## Computed static permittivity, birefringence and Young's modulus for a set of crystals that contain magnesium

The entries of the following table give the static permittivity, birefringence and Young's modulus of 10 crystals that contain magnesium, as computed with PBE+D3(BJ) in Quantum ESPRESSO.

\begin{tabular}{lrrrr}
\hline
crystal & structure & static relative permittivity & birefringence, extraordinary less ordinary index & Young's modulus (GPa) \\
\hline
MgO & P6\_3/mmc & 7.21 & 0.0087 & 160.69 \\
MgB2F8 & P-3m1 & 3.59 & 0.0000 & 46.45 \\
MgO & rock salt & 9.84 & 0.0000 & 305.16 \\
MgCl2 & P-4m2 & 4.99 & -0.0203 & 17.53 \\
MgCl2 & CdI2 type & 5.45 & -0.0801 & 31.55 \\
MgCl2 & R-3m & 5.43 & -0.0802 & 31.69 \\
MgBr2 & CdI2 type & 6.24 & -0.0968 & 28.96 \\
Mg2CdCl6 & P-31m & 6.02 & -0.1177 & 28.82 \\
MgI2 & CdI2 type & 7.52 & -0.1182 & 26.60 \\
MgCd2Cl6 & P-31m & 6.60 & -0.1504 & 26.71 \\
\hline
\end{tabular}

The Young's modulus ranges from 17.53 GPa for MgCl2 (P-4m2) to 305.16 GPa for MgO (rock salt). Sorting the crystals by Young's modulus reveals a general tendency for the birefringence to be higher where the Young's modulus is higher. A counterexample is provided by MgBr2, whose Young's modulus of 28.96 GPa is higher than the 17.53 GPa of MgCl2 (P-4m2), while its birefringence of -0.0968 is lower than that of MgCl2 (P-4m2), which is -0.0203. The 5 crystals that contain chlorine have a mean Young's modulus of 27.26 GPa, while the mean for the remaining crystals is 113.57 GPa.